Calculated density of states near the Fermi level, formation energy, mean nearest-neighbour distance and density for crystals that contain nickel

Below you'll find density of states near the Fermi level, formation energy, mean nearest-neighbour distance and density of 6 crystals that contain nickel, as calculated with PBEsol in VASP 6.6.1.

```
crystal     structure  DOS within 0.2 eV of the Fermi level (states/eV per atom)  formation energy (eV/atom)  mean nearest-neighbour distance (Å)  density (g/cm³)
CeNi2B2C       I4/mmm                                                       0.96                     −0.5024                               1.8617             7.42
SrHfNi2Sb2        R3m                                                       0.23                     −0.6736                               2.5923             8.11
Mg2GaNi3         R-3m                                                       0.47                     −0.3649                               2.5103             6.06
Al4Ni3Cu       P4/mmm                                                       0.31                     −0.5757                               2.4822             6.01
Ni3Ag3Sn2       P-4m2                                                       0.50                     −0.0389                               2.6604            10.13
NiAg3           P-6m2                                                       0.58                      0.1615                               2.6860            10.49
```

In general, a higher density of states near the Fermi level comes with a higher formation energy in this table. An exception shows up with CeNi2B2C, whose density of states near the Fermi level of 0.96 states/eV per atom is higher than that of Ni3Ag3Sn2 (0.50 states/eV per atom). Its formation energy, −0.5024 eV/atom, is nonetheless lower than the −0.0389 eV/atom of Ni3Ag3Sn2. Of all entries, CeNi2B2C shows the highest density of states near the Fermi level, 0.96 states/eV per atom, and SrHfNi2Sb2 the lowest, 0.23 states/eV per atom.